**Calculated density, minimum direct gap and volume per atom of crystals of space group F-43m**

The density, minimum direct gap and volume per atom of 9 crystals of space group F-43m were calculated with WC. The program was SIESTA. The results are in the table. Unlike the other values, the mean atomic mass follows directly from the formula.

```
crystal     density (g/cm³)  minimum direct gap (eV)  volume per atom (Å³)  mean atomic mass (u)
Hf5GeN8               10.14                    0.616                  12.6                 76.94
SrHfTiPbO6             7.93                    2.533                  12.9                 61.72
SrZrHfPbO6             7.79                    3.068                  14.1                 66.05
CaSO4                  1.48                    5.555                  25.4                 22.69
Si5GeN8                4.45                    3.418                   8.7                 23.22
ZnSO4                  2.22                    4.490                  20.1                 26.91
Li2CuSb                5.29                    0.974                  15.6                 49.80
PtTeS                  7.99                    0.758                  24.6                118.25
HgSO4                  3.22                    1.984                  25.5                 49.44
```

Of all the crystals, Hf5GeN8 has the highest density. It is 10.14 g/cm³. At the other end stands CaSO4, with 1.48 g/cm³. Crystals with a higher density mostly have a higher mean atomic mass as well.

Compare Hf5GeN8 and PtTeS. The density is higher for Hf5GeN8, 10.14 g/cm³ against 7.99 g/cm³. Still, the mean atomic mass of Hf5GeN8 is lower, 76.94 u against 118.25 u. Consider the volumes. Each atom in PtTeS takes up 24.6 Å³, against 12.6 Å³ in Hf5GeN8. That is why PtTeS is the less dense crystal even though its atoms are heavier. Density is mean atomic mass over volume per atom. A similar density does not mean a similar mean atomic mass. SrHfTiPbO6 and PtTeS show this. Their density values are 7.93 g/cm³ and 7.99 g/cm³. Their mean atomic mass values are 61.72 u and 118.25 u.